For 9 crystals that contain tin, the formation energy, mean nearest-neighbour distance and density were calculated with r2SCAN using VASP, and the results are collected in the following table. The mean atomic mass is derived from the composition given by the formula, not from any calculation.

```
crystal      structure  formation energy (eV/atom)  mean nearest-neighbour distance (Å)  mean atomic mass (u)  density (g/cm³)
SnPb4Te2S3        I4mm                      -0.515                               2.9513                   130             7.28
Zn2GeSnAs4        Ama2                      -0.206                               2.4526                    78             5.37
Ge3SnTe4        P4/mmm                      -0.045                               2.9813                   106             6.26
SiGe4Sn3          P3m1                       0.082                               2.5478                    84             5.21
Sn7C              P3m1                       0.492                               2.6067                   105             5.76
HfSnCO             R3m                      -1.293                               2.2218                    81             7.93
Cu2SnTe3          Imm2                      -0.181                               2.6093                   105             6.06
Si4Ge2Sn3C5         Cm                       0.377                               2.0391                    48             5.27
Ge2SnTe3            Cm                      -0.101                               2.8476                   108             6.02
```

Of all the entries, Si4Ge2Sn3C5 shows the smallest mean nearest-neighbour distance and Ge3SnTe4 the largest, with values of 2.0391 Å and 2.9813 Å respectively. Crystals with a higher mean atomic mass tend to have a larger mean nearest-neighbour distance as well, although the relation is not strict. A case that does not fit is that of SnPb4Te2S3 and Ge3SnTe4. The mean atomic mass is 130 u for SnPb4Te2S3 and 106 u for Ge3SnTe4, and the mean nearest-neighbour distance is 2.9513 Å and 2.9813 Å, so the crystal with the higher mean atomic mass here has the smaller mean nearest-neighbour distance.